This table collects 8 point defects in crystals that contain silicon. Their maximum shift of a host atom, outward shift of the neighbours and density of states near the Fermi level were calculated with the unnamed plane-wave code at the r2SCAN level.

| crystal | crystal structure | defect | max. shift of a host atom (Å) | mean outward shift of neighbours (Å) | DOS within 0.4 eV of the Fermi level (states/eV per atom) |
|---|---|---|---|---|---|
| Ti3NbSi4 | Pmmm | Si vacancy (next to 4 Si and 8 Ti), cell of 31 atoms | 0.31 | -0.02 | 0.61 |
| HfCoNiSi2 | C2/m | Co-on-Hf antisite, cell of 30 atoms | 0.06 | 0.00 | 0.49 |
| TaNb2SiC4 | P3m1 | Ta-on-Si antisite, cell of 32 atoms | 0.19 | 0.11 | 0.37 |
| ZrTi3Si8 | Amm2 | Si vacancy (next to 4 Si, 3 Ti and 1 Zr), cell of 35 atoms | 0.13 | 0.00 | 0.28 |
| Pt8Si5Ge3 | Pm | Ge vacancy (next to 1 Ge, 6 Pt and 1 Si), cell of 31 atoms | 0.21 | -0.04 | 0.23 |
| TaSi4C5 | R3m | C vacancy (site 2 of 5), cell of 39 atoms | 0.19 | -0.14 | 0.16 |
| Si6GeC5 | Pmm2 | Ge-on-C antisite (site 1 of 3), cell of 48 atoms | 0.41 | 0.30 | 0.07 |
| SiGe | P3m1 | Si-on-Ge antisite (next to 4 Ge), cell of 54 atoms | 0.04 | -0.04 | 0.01 |

Of all entries, the Si-on-Ge antisite in SiGe has the lowest density of states near the Fermi level and the Si vacancy in Ti3NbSi4 the highest, at 0.01 states/eV per atom and 0.61 states/eV per atom respectively. Knowing the density of states near the Fermi level of a crystal here tells you little about its outward shift of the neighbours. Of the crystals in the table, 3 contain germanium. Their mean density of states near the Fermi level is 0.10 states/eV per atom, while the rest average 0.38 states/eV per atom.